## Calculated elastic constant C13, Young's modulus, mean nearest-neighbour distance and elastic constant C11 of crystals of space group R-3c

We calculated the elastic constant C13, Young's modulus, mean nearest-neighbour distance and elastic constant C11 of 18 crystals of space group R-3c. The method was PET-OMat-S, and the runs were done in UPET.

```
crystal,C13 (GPa),Young's modulus (GPa),mean nearest-neighbour distance (Å),C11 (GPa)
In2S3,46,60,2.5944,111.6
Al5Cu,59,34,2.7679,115.6
Pd2RuBi3,64,85,2.7934,126.2
Al2Se3,43,96,2.5513,132.9
Ga2S3,47,63,2.4185,135.3
Al5Co,99,63,2.7062,161.7
CrAl5,64,161,2.6877,169.4
Al5Ru,79,118,2.7258,171.4
NbAl5,77,174,2.7670,171.5
Al2S3,55,130,2.3960,172.6
Ru2O3,194,150,2.0497,276.4
LuBO3,102,177,1.5578,287.8
InBO3,95,181,1.5499,298.7
Co3C,165,210,1.8759,321.5
ScBO3,98,201,1.5396,322.6
LaAlO3,87,285,2.0354,343.1
NdAlO3,89,294,2.0122,355.1
Al2O3,111,368,1.8735,453.4
```

In the table, Pd2RuBi3 has the largest mean nearest-neighbour distance. That value is 2.7934 Å. At the other end sits ScBO3, with 1.5396 Å. Now compare the mean nearest-neighbour distance with the elastic constant C11. Crystals whose mean nearest-neighbour distance is larger mostly have a lower elastic constant C11. This is a tendency, not a strict rule. Compare NbAl5 with Al2Se3. The mean nearest-neighbour distance is 2.7670 Å for NbAl5 and 2.5513 Å for Al2Se3. The elastic constant C11 is 171.5 GPa for NbAl5 and 132.9 GPa for Al2Se3. So here the trend breaks, since the elastic constant C11 of NbAl5 is higher.